Density, Debye temperature and elastic constant C11 in crystals that contain phosphorus, calculated values

This entry gives density, Debye temperature and elastic constant C11 for 16 crystals that contain phosphorus. The values come from MACE-MPA-0 calculations in MACE 0.3.16.

| crystal | density (g/cm³) | elastic Debye temperature (K) | C11 (GPa) |
|---|---|---|---|
| Hg3P2 (Ia-3) | 8.67 | 106.18 | 42 |
| Cs2AuPI6 (P4/mmm) | 5.19 | 130.17 | 51 |
| Hg3P2 (Pn-3m) | 8.60 | 136.87 | 66 |
| K4ZnAsP (R3m) | 2.18 | 189.91 | 27 |
| AuPO2 (R-3m) | 8.04 | 252.90 | 108 |
| AlGa5As5P (P3m1) | 4.66 | 317.87 | 121 |
| Mg2PCl (P-6m2) | 2.09 | 321.12 | 62 |
| La2PN (P4/mmm) | 5.77 | 348.13 | 158 |
| AlGa2In2P5 (R3m) | 3.95 | 354.66 | 130 |
| InBPN (P3m1) | 4.98 | 381.35 | 125 |
| Ta6As5P (P-62m) | 12.15 | 402.56 | 329 |
| RbNiP3O9 (R3) | 2.89 | 420.11 | 79 |
| ZrHf4PC4 (R3m) | 10.81 | 509.89 | 445 |
| NbP (I4_1md) | 6.62 | 538.80 | 365 |
| Zr5P3C2 (R-3m) | 5.96 | 554.73 | 298 |
| Al4PN3 (P-43m) | 2.98 | 696.91 | 208 |

A higher Debye temperature mostly goes with a higher elastic constant C11 in this table. Compare RbNiP3O9 with La2PN. RbNiP3O9 has the higher Debye temperature (420.11 K against 348.13 K), but its elastic constant C11 is lower (79 GPa against 158 GPa). A further case runs against the trend. Al4PN3 has a higher Debye temperature than ZrHf4PC4 (696.91 K and 509.89 K). Even so, the elastic constant C11 of Al4PN3 is lower than that of ZrHf4PC4 (208 GPa and 445 GPa). The highest elastic constant C11 is that of ZrHf4PC4, at 445 GPa. The lowest elastic constant C11 is that of K4ZnAsP, at 27 GPa.